Maximum zone-centre phonon frequency without LO shift and volume per atom, calculated with PET-MAD-S 1.6 in UPET 0.3.1, for 12 crystals that contain ruthenium. Values are below.

```
crystal,structure,"max. phonon at Γ, no LO shift (cm⁻¹)",volume per atom (Å³)
LaPdRuSn2,I-4m2,211,22.55
RuGe,P2_13,289,14.44
VRuGe,P-6m2,280,13.95
Zn2PdRu,Pmm2,259,13.88
HfRuWC,P-6m2,616,13.77
RhRu3,Cu3Au type,173,13.57
Li2AlRu,F-43m,445,13.31
AlCu2Ru,P-3m1,319,12.89
HfRuC,P-62m,409,12.40
RuWC2,P3m1,693,12.27
Hf4RuN5,I4/mmm,635,11.36
RuB2,Pmmn,802,8.95
```

Crystals with a larger volume per atom mostly have a lower maximum zone-centre phonon frequency without LO shift. Not without exceptions. RuGe is an exception with respect to RhRu3. Its volume per atom is larger (14.44 Å³ against 13.57 Å³), but its maximum zone-centre phonon frequency without LO shift is higher (289 cm⁻¹ against 173 cm⁻¹). The volume per atom of LaPdRuSn2 is the largest here, 22.55 Å³. That of RuB2 is the smallest, 8.95 Å³. Volume per atom is almost equal for Zn2PdRu and HfRuWC, at 13.88 Å³ and 13.77 Å³. But maximum zone-centre phonon frequency without LO shift is 259 cm⁻¹ for Zn2PdRu and 616 cm⁻¹ for HfRuWC.